### Calculated work function and density of states near the Fermi level of films that contain nitrogen

Here we present work function and density of states near the Fermi level for 14 films that contain nitrogen, all calculated with HSE06 in the unnamed code. Structural relaxation was done separately, with r2SCAN.

```
crystal           crystal structure    film  work function (eV)  DOS within 0.2 eV of the Fermi level (states/eV per atom)
MgSc2N(11-20)              P6_3/mmc   8.0 Å               3.296                                                      0.741
Y4TaN5(110)                      I4   5.3 Å               2.438                                                      0.410
YNbN2(11-20)               P6_3/mmc   4.7 Å               3.137                                                      0.280
Ti2N(101)                    rutile   5.1 Å               2.882                                                      0.658
Ba6NO3F2(010)                  C2/m  17.6 Å               2.352                                                      0.245
Ti6NO(10-11)                  P-31c   8.0 Å               3.157                                                      0.546
YZrN2(11-20)                   R-3m  13.2 Å               2.128                                                      0.288
Cr2N(10-10)                   P-31m   4.1 Å               4.229                                                      0.666
Ti6NO2(11-20)                 P-31m   7.7 Å               3.598                                                      0.643
Zr3NbC2N2(11-20)               R-3m   4.8 Å               3.012                                                      0.261
V8N(100)                   P4_2/mnm   4.3 Å               4.610                                                      0.843
Y4HfN5(110)                    I4/m  16.0 Å               1.891                                                      0.213
TaMoN(110)                   P4/nmm   6.5 Å               3.791                                                      0.344
HfTi4N4(001)                   I4/m   8.4 Å               2.641                                                      0.347
```

Crystals with a higher density of states near the Fermi level tend to have a larger work function as well. The trend does not hold for Ti2N(101) and TaMoN(110). Although Ti2N(101) has the higher density of states near the Fermi level (0.658 states/eV per atom versus 0.344 states/eV per atom), its work function of 2.882 eV is smaller than the 3.791 eV of TaMoN(110). Y4TaN5(110) and YNbN2(11-20) do not follow the tendency either, since Y4TaN5(110) has the higher density of states near the Fermi level (0.410 states/eV per atom vs. 0.280 states/eV per atom) while its work function is smaller than that of YNbN2(11-20) (2.438 eV vs. 3.137 eV). Among these crystals, V8N(100) has the highest density of states near the Fermi level (0.843 states/eV per atom) and Y4HfN5(110) the lowest (0.213 states/eV per atom). A similar density of states near the Fermi level does not mean a similar work function: Ti2N(101) and Cr2N(10-10) have 0.658 states/eV per atom and 0.666 states/eV per atom, but 2.882 eV and 4.229 eV.